Below are 7 crystals with the bcc structure. For each, the table gives mean nearest-neighbour distance and Fermi velocity, calculated with optB88-vdW in VASP 6.6.1.

```
crystal	mean nearest-neighbour distance (Å)	mean Fermi velocity (×10⁵ m/s)
Li	2.9651	8.336
Ta	2.8692	5.883
Au	2.8640	13.786
Ti	2.7987	3.043
Pt	2.7464	6.559
Fe	2.4432	4.032
Mn	2.4105	2.791
```

Mean nearest-neighbour distance spans from 2.4105 Å for Mn to 2.9651 Å for Li. So Li has the largest mean nearest-neighbour distance and Mn the smallest mean nearest-neighbour distance. Look at Fermi velocity and mean nearest-neighbour distance side by side. A higher Fermi velocity usually comes with a larger mean nearest-neighbour distance. Take Au and Li. Au has the higher Fermi velocity, 13.786 ×10⁵ m/s against 8.336 ×10⁵ m/s. But its mean nearest-neighbour distance is smaller, 2.8640 Å against 2.9651 Å.